**A table of films that contain phosphorus with their surface energy and mean nearest-neighbour distance**

We calculated the surface energy and mean nearest-neighbour distance for 13 films that contain phosphorus with HSE06 in the unnamed code. The results are given in the table.

```
crystal            crystal structure    film  surface energy (J/m²)  mean nearest-neighbour distance (Å)
In4AsP3(11-20)                  P3m1   4.2 Å                    0.5                               2.4984
Ca2PN3(001)                     Cmce  11.2 Å                    1.2                               1.8763
CdSiP2(110)                    I-42d   6.0 Å                    0.8                               2.2793
LaZnPO(100)                   P4/nmm   8.0 Å                    0.9                               2.3288
BaAgP(11-20)                P6_3/mmc   6.6 Å                    0.8                               2.7288
AlSiP3(001)                     Pnma   9.1 Å                    0.7                               2.2358
InHgPSe(11-20)                   R3m   6.3 Å                    0.4                               2.5205
Al2Ga3SbP4(11-20)                R3m   3.9 Å                    0.6                               2.3221
Ag3PSe4(100)                  Pmn2_1  11.8 Å                    0.2                               2.3629
MgZn2P2(11-20)                 P-3m1   7.8 Å                    0.8                               2.4368
IrGeP(100)                    Pmn2_1  10.1 Å                    1.9                               2.3350
ZnP2(100)                     Pna2_1  18.4 Å                    0.5                               2.2350
ZnAlPS(11-20)                    R3m  13.4 Å                    0.7                               2.3080
```

The largest mean nearest-neighbour distance in the table belonged to BaAgP(11-20), at 2.7288 Å, while Ca2PN3(001) had the smallest mean nearest-neighbour distance, at 1.8763 Å. Comparing the columns for surface energy and mean nearest-neighbour distance revealed no clear tendency in either direction.